Calculated Fermi velocity, formation energy and lattice parameter a of crystals of space group P4/mmm that contain copper

Here we give the Fermi velocity, formation energy and lattice parameter a of 6 crystals of space group P4/mmm that contain copper. The values come from LDA calculations in the unnamed code. Unlike the other columns, the mean atomic mass follows directly from the formula.

```
crystal	mean Fermi velocity (×10⁵ m/s)	formation energy (eV/atom)	mean atomic mass (u)	a (Å)
NiCu2Hg	5.9	0.06	96.6	3.673
LiNiCu2	5.2	-0.02	48.2	3.507
In2CoCu	5.0	0.09	88.0	3.067
Al2CoCu	4.6	-0.46	44.1	2.811
CoCuAg2	3.2	0.31	84.6	2.659
NiCu	3.1	0.04	61.1	2.436
```

Rank the crystals by lattice parameter a, then by Fermi velocity. The two rankings agree completely.